**A table of mean nearest-neighbour distance and density for crystals that contain silver**

Calculations with PBE+U in VASP 6.6.1 supply the mean nearest-neighbour distance and density of 7 crystals that contain silver, which the following table sets side by side. One column, the mean atomic mass, stands apart: the formula determines it, not the calculations.

| crystal | mean nearest-neighbour distance (Å) | density (g/cm³) | mean atomic mass (u) |
|---|---|---|---|
| K2AgSb (Cmcm) | 3.165 | 3.6 | 76.96 |
| CoAgO2 (P6_3/mmc) | 1.976 | 7.4 | 49.70 |
| Cu2Ag2SO (Cmm2) | 1.985 | 5.7 | 65.15 |
| CuAg3SO (R3m) | 2.020 | 5.9 | 72.54 |
| CrAgSe2 (R3m) | 2.573 | 6.0 | 79.45 |
| Ag4SO (P-43m) | 2.134 | 6.0 | 79.92 |
| CoAgO2 (R-3m) | 1.978 | 7.4 | 49.70 |

No crystal here has a mean nearest-neighbour distance above that of K2AgSb, 3.165 Å, and none falls below that of CoAgO2 (P6_3/mmc), 1.976 Å. Crystals with a higher mean atomic mass mostly have a larger mean nearest-neighbour distance as well. The trend does not hold for Ag4SO and K2AgSb. The mean atomic mass of Ag4SO (79.92 u) exceeds that of K2AgSb (76.96 u), while the mean nearest-neighbour distance of Ag4SO (2.134 Å) is smaller than the 3.165 Å of K2AgSb.